Computed formation energy and mean nearest-neighbour distance of crystals that contain gallium

The table lists 11 crystals that contain gallium with their formation energy and mean nearest-neighbour distance, calculated with LDA in Quantum ESPRESSO. The formula alone fixes the mean atomic mass, so this column is not a calculated result.

```
crystal            formation energy (eV/atom)  mean nearest-neighbour distance (Å)  mean atomic mass (u)
GaInCdTe4 (I-4)                       −0.3101                                 2.66                 115.3
GaRu (CsCl type)                      −0.3019                                 2.57                  85.4
GaInNi4 (P-6m2)                       −0.1753                                 2.38                  69.9
GaIn2P3 (Imm2)                        −0.2671                                 2.40                  65.4
Ga3As2P (I-4m2)                       −0.3375                                 2.39                  65.0
Ga5InSbN5 (P3m1)                      −0.4250                                 2.01                  54.6
GaP (WC type)                          0.0775                                 2.56                  50.3
GaAlP2 (P-4m2)                        −0.5023                                 2.34                  39.7
AlGa2Cu3O6 (C2/m)                     −1.8469                                 1.86                  37.8
GaBP2 (P-4m2)                         −0.2135                                 2.09                  35.6
Sc2AlGaO6 (Cm)                        −3.2816                                 1.89                  28.3
```

The mean nearest-neighbour distance ranges from 1.86 Å for AlGa2Cu3O6 to 2.66 Å for GaInCdTe4. Comparing any two crystals, the one with the larger mean nearest-neighbour distance usually has the higher mean atomic mass too. GaP and GaInNi4 go against this tendency: GaP has the larger mean nearest-neighbour distance (2.56 Å against 2.38 Å), yet its mean atomic mass, 50.3 u, is lower than that of GaInNi4, 69.9 u. The mean nearest-neighbour distance is 2.57 Å for GaRu and 2.56 Å for GaP, nearly the same. The mean atomic mass, however, is 85.4 u for GaRu and 50.3 u for GaP.